### Table: density and mean nearest-neighbour distance of crystals that contain chromium

Calculated density and mean nearest-neighbour distance for 11 crystals that contain chromium are tabulated here. Method: r2SCAN, program: VASP. Only the mean atomic mass is not computed here. It is derived from the formula.

| crystal | structure | density (g/cm³) | mean atomic mass (u) | mean nearest-neighbour distance (Å) |
|---|---|---|---|---|
| Ta2CrW3C6 | Cm | 13.741 | 86 | 2.1700 |
| TaCr2CN2 | P3m1 | 9.820 | 54 | 2.0708 |
| Cr3NiPb4 | P-3m1 | 9.673 | 130 | 2.7526 |
| Nb2CrMoN2 | P4mm | 8.520 | 60 | 2.1269 |
| Nb4Cr2C3 | P-3m1 | 7.346 | 57 | 2.1086 |
| Cr3MoSi4 | R3 | 6.033 | 46 | 2.3252 |
| Mg2CrMoN4 | P-3m1 | 5.733 | 32 | 2.0802 |
| CrFe2O4 | Imma | 5.172 | 33 | 1.9478 |
| MgCrN2 | P6_3/mmc | 5.056 | 26 | 2.0269 |
| VCrO4 | Cmmm | 4.787 | 28 | 1.8918 |
| CrF2 | P2_1/c | 3.845 | 30 | 1.9823 |

Crystals with a higher mean atomic mass mostly have a higher density. The comparison between Nb2CrMoN2 and TaCr2CN2 breaks the pattern. The mean atomic mass is 60 u for Nb2CrMoN2 and 54 u for TaCr2CN2, but the density of Nb2CrMoN2, 8.520 g/cm³, is lower than the 9.820 g/cm³ found for TaCr2CN2. Nb2CrMoN2 is less dense than TaCr2CN2 despite heavier atoms. The cause is the volume per atom, 11.752 Å³ for Nb2CrMoN2 and 9.158 Å³ for TaCr2CN2, as density depends only on mass and volume per atom. The density is highest for Ta2CrW3C6 and lowest for CrF2, at 13.741 g/cm³ and 3.845 g/cm³.